# Mean nearest-neighbour distance, estimated Vickers hardness and bulk modulus for crystals that contain aluminium

Here is what I got for 6 crystals that contain aluminium. The table lists their mean nearest-neighbour distance, estimated Vickers hardness and bulk modulus, all calculated with revPBE in GPAW.

| crystal | mean nearest-neighbour distance (Å) | estimated Vickers hardness (GPa) | bulk modulus (GPa) |
|---|---|---|---|
| InAlSb2 (P-4m2) | 2.76 | 3.6 | 40.94 |
| AlSb (wurtzite) | 2.71 | 4.3 | 47.14 |
| Al2SbAs (P3m1) | 2.56 | 4.9 | 53.72 |
| Al2SbAs (P-4m2) | 2.57 | 5.0 | 54.69 |
| GaAlAs2 (P3m1) | 2.50 | 5.8 | 61.62 |
| GaAlP2 (P3m1) | 2.40 | 7.0 | 77.38 |

Every crystal keeps its place whether I rank them by bulk modulus or by estimated Vickers hardness.